The table lists the surface energy and mean nearest-neighbour distance of 8 films that contain magnesium, calculated with MACE-MPA-0 in MACE.

| crystal | crystal structure | film | surface energy (J/m²) | mean nearest-neighbour distance (Å) |
|---|---|---|---|---|
| CaMgO4(001) | P2_1/c | 10.3 Å | 0.626 | 1.74 |
| Mg3ZnO4(11-20) | R-3m | 7.5 Å | 1.874 | 2.06 |
| MgPbSeS(11-20) | R3m | 4.0 Å | 0.179 | 2.57 |
| MgSnAs2(110) | I-42d | 8.7 Å | 0.507 | 2.61 |
| Mg3Au(0001) | P6_3/mmc | 8.5 Å | 0.786 | 2.79 |
| Mg2Zn(001) | C2/c | 7.5 Å | 0.550 | 2.93 |
| YMgTl(10-10) | P-62m | 6.5 Å | 0.996 | 2.98 |
| LiMg7(11-20) | P-6m2 | 4.8 Å | 0.695 | 3.11 |

Values of surface energy range from 0.179 J/m² for MgPbSeS(11-20) to 1.874 J/m² for Mg3ZnO4(11-20). The mean nearest-neighbour distance does not follow the surface energy in any clear way here.